Using FLEUR MaX-R8.1 with WC, we calculated the minimum direct gaps of 11 crystals of three elements. The table summarizes the values. Structural relaxation was done in advance with r2SCAN, and these calculations start from the relaxed structures. The mean atomic mass in the table is not a result of the calculations. It follows directly from the formula.

| crystal | structure | minimum direct gap (eV) | mean atomic mass (u) |
|---|---|---|---|
| ZnCdTe2 | P3m1 | 0.603 | 108.25 |
| Ga2CdS4 | spinel | 1.485 | 54.30 |
| LiInO2 | I4_1/amd | 2.513 | 38.44 |
| LaTlTe2 | R-3m | 1.722 | 149.62 |
| MgZnO2 | Cm | 1.901 | 30.42 |
| GaCuS2 | R-3m | 1.353 | 49.35 |
| YScO3 | R3c | 4.521 | 36.37 |
| Al3As2P | I-4m2 | 1.718 | 43.63 |
| Li2PdO2 | Immm | 1.725 | 30.46 |
| Pb4Se3S | P4/mmm | 0.240 | 137.22 |
| Mg4TeSe3 | Pm-3m | 1.228 | 57.72 |

The mean atomic mass and the minimum direct gap mostly move in opposite directions. A crystal with a higher mean atomic mass usually has a smaller minimum direct gap. Comparing LaTlTe2 with GaCuS2 shows an exception. The mean atomic mass of LaTlTe2 is higher (149.62 u against 49.35 u), while its minimum direct gap is larger (1.722 eV against 1.353 eV). At the upper end of the minimum direct gap values is YScO3, with 4.521 eV. At the lower end is Pb4Se3S, with 0.240 eV. The mean minimum direct gap is 2.665 eV for the 4 crystals that contain oxygen, and 1.193 eV for all the others.